The table lists the minimum direct gap, electron affinity and ionisation energy of 7 films with (11-20) faces, calculated with r2SCAN in the unnamed plane-wave code.

```
crystal            crystal structure                    film  minimum direct gap (eV)  electron affinity (eV)  ionisation energy (eV)
BaNiF6(11-20)                      –  11 Å, F at the surface                      1.9                   7.130                   8.985
Al3SbAs2(11-20)                 P3m1                   8.3 Å                      1.5                   4.117                   5.362
GaInSb2(11-20)                  P3m1                   9.1 Å                      1.4                   3.814                   4.975
ZnAl4As4Se(11-20)                R3m                   4.0 Å                      2.4                   3.523                   5.888
Si2GeSn(11-20)                   R3m        10.2 Å, H-capped                      1.2                   3.457                   4.608
SiGe(11-20)                     P3m1         7.9 Å, H-capped                      1.5                   3.239                   4.698
SrTa2O6(11-20)                 P-31m                   7.9 Å                      4.7                   3.089                   7.829
```

The minimum direct gap was largest for SrTa2O6(11-20) (4.7 eV) and smallest for Si2GeSn(11-20) (1.2 eV). On the whole, the minimum direct gap and the ionisation energy rose together: crystals whose minimum direct gap was larger mostly also had a higher ionisation energy. For ZnAl4As4Se(11-20) and BaNiF6(11-20), the relation was reversed: ZnAl4As4Se(11-20) had the larger minimum direct gap (2.4 eV, compared with 1.9 eV), yet its ionisation energy (5.888 eV) was lower than that of BaNiF6(11-20) (8.985 eV).